# Shear modulus, elastic constant C13, elastic constant C12 and elastic constant C33 computed for crystals of space group P-3m1

The table lists the shear modulus, elastic constant C13, elastic constant C12 and elastic constant C33 of 10 crystals of space group P-3m1, as calculated with EAM in LAMMPS 22 Jul 2025.

```
crystal	shear modulus (GPa)	C13 (GPa)	C12 (GPa)	C33 (GPa)
Fe3Co2Pt	80.4	139.4	170.6	404.73
CoNi2	77.5	101.7	126.6	332.16
Fe2Ni9Pt	72.8	103.5	132.6	332.47
Fe3Co2Pd	62.4	110.1	137.5	336.87
Fe3Co2Ni	59.2	86.9	120.9	330.03
FeNi4Pd	58.6	89.1	112.6	273.73
Co2NiW3	54.6	102.3	141.6	376.60
Fe3Pd	41.8	72.8	121.0	212.09
Fe8Ni3Cu	38.7	68.0	100.1	258.57
Fe5Ni	34.4	57.0	86.9	235.57
```

The highest shear modulus in the table is found for Fe3Co2Pt (80.4 GPa), the lowest for Fe5Ni (34.4 GPa). Where the shear modulus is higher, the elastic constant C13 is usually higher too. CoNi2 does not follow this tendency. Compared with Fe3Co2Pd, it has the higher shear modulus (77.5 GPa against 62.4 GPa), but the lower elastic constant C13 (101.7 GPa against 110.1 GPa). Replacing one element by the next in its group gives the series Fe3Co2Ni 59.2 GPa, Fe3Co2Pd 62.4 GPa, Fe3Co2Pt 80.4 GPa. The shear modulus increases throughout.